For 10 crystals that contain niobium, formation energy, mean nearest-neighbour distance and Fermi velocity were calculated with r2SCAN in VASP, and the table gives the results. Mean atomic masses come from the formulas, not from the calculations.

| crystal | formation energy (eV/atom) | mean atomic mass (u) | mean nearest-neighbour distance (Å) | mean Fermi velocity (×10⁵ m/s) |
|---|---|---|---|---|
| Ta2Nb (CdI2 type) | 0.2754 | 151.6 | 2.9640 | 5.1 |
| NbRh (Pmma) | -0.4322 | 97.9 | 2.7420 | 4.2 |
| TaNbRe2 (C2/m) | -0.2324 | 161.6 | 2.7415 | 6.6 |
| NbCu (R-3m) | 0.2841 | 78.2 | 2.7373 | 5.7 |
| NbAl (Cmme) | -0.1444 | 59.9 | 2.7331 | 5.0 |
| NbSi (Cmmm) | -0.3305 | 60.5 | 2.5899 | 7.9 |
| TaNbAsP (Imm2) | -0.8847 | 94.9 | 2.5552 | 3.4 |
| NbVC2 (P4/mmm) | -0.4986 | 42.0 | 2.1739 | 5.1 |
| NbCrN2 (P4/mmm) | -0.8816 | 43.2 | 2.1546 | 5.7 |
| NbGaO2 (R-3m) | -1.8515 | 48.7 | 2.1283 | 5.6 |

At the ends of the Fermi velocity range stand TaNbAsP, with 3.4 ×10⁵ m/s, and NbSi, with 7.9 ×10⁵ m/s. Knowing the Fermi velocity of a crystal here says little about its formation energy. NbCu and NbGaO2 have nearly the same Fermi velocity, 5.7 ×10⁵ m/s and 5.6 ×10⁵ m/s, but clearly different formation energies, 0.2841 eV/atom and -1.8515 eV/atom.